Calculated minimum optical phonon frequency and density of states near the Fermi level of crystals of space group I4/mmm that contain ruthenium

Calculations with the unnamed plane-wave code at the HSE06 level furnish the minimum optical phonon frequency and density of states near the Fermi level of the 6 crystals of space group I4/mmm that contain ruthenium collected in the following table. The mean atomic mass requires no calculation, being determined by the composition.

```
crystal     min. optical phonon at Γ (cm⁻¹)  mean atomic mass (u)  DOS within 0.2 eV of the Fermi level (states/eV per atom)
RuMo2                                -64.12                 97.66                                                      0.838
Ta2Ru                                154.22                154.32                                                      0.583
Nb2Ru                                157.24                 95.63                                                      0.560
Al4Co2AgRu                           118.85                 54.34                                                      0.182
Al4Co2CuRu                           140.94                 48.80                                                      0.171
Al4Co2RhRu                           185.67                 53.72                                                      0.158
```

There is a general tendency for the mean atomic mass to be higher in those crystals whose density of states near the Fermi level is higher. The tendency does not hold for RuMo2 and Ta2Ru. Although the density of states near the Fermi level of RuMo2 is higher (0.838 states/eV per atom as against 0.583 states/eV per atom), its mean atomic mass of 97.66 u is lower than the 154.32 u of Ta2Ru. Averaged over the 3 crystals that contain aluminium, the density of states near the Fermi level is 0.170 states/eV per atom, compared with 0.660 states/eV per atom for the others.

Negative entries in the table of phonon frequencies are to be read as imaginary frequencies. Their presence shows that the structure, as given, is not stable.